Formation energies for a set of crystals that contain nickel

The formation energies listed here for 11 crystals that contain nickel are calculated values (PBE, SIESTA). The mean atomic mass is given by the formula rather than calculated.

```
crystal                mean atomic mass (u)  formation energy (eV/atom)
CoNiMo2P2 (P-62m)                      61.9                       -0.60
Y4TiNi3O12 (P-1)                       38.6                       -2.62
Ni2Ir3Si10 (I4/mmm)                    65.0                       -0.43
NiPd (C2/m)                            82.6                        0.04
Al6Co3Ni2Ag (P-3m1)                    47.0                       -0.44
Ni2CuSn (Pm-3m)                        74.9                        0.03
Fe3Co3Ni4 (P4mm)                       57.9                       -0.04
CoNiSi4 (Fd-3m)                        38.3                       -0.42
MgNiO2 (Fd-3m)                         28.7                       -1.72
NiRuSi (half-Heusler)                  62.6                        0.09
LaAl3Ni (I4mm)                         55.7                       -0.55
```

On the whole, the formation energy is higher for crystals whose mean atomic mass is higher. An exception: CoNiMo2P2 has a higher mean atomic mass than CoNiSi4 (61.9 u against 38.3 u), yet its formation energy is lower (-0.60 eV/atom against -0.42 eV/atom). No crystal in the table exceeds NiRuSi in formation energy (0.09 eV/atom), and none falls below Y4TiNi3O12 (-2.62 eV/atom). Although Y4TiNi3O12 and CoNiSi4 almost match in mean atomic mass, at 38.6 u and 38.3 u, their formation energies differ clearly, at -2.62 eV/atom and -0.42 eV/atom.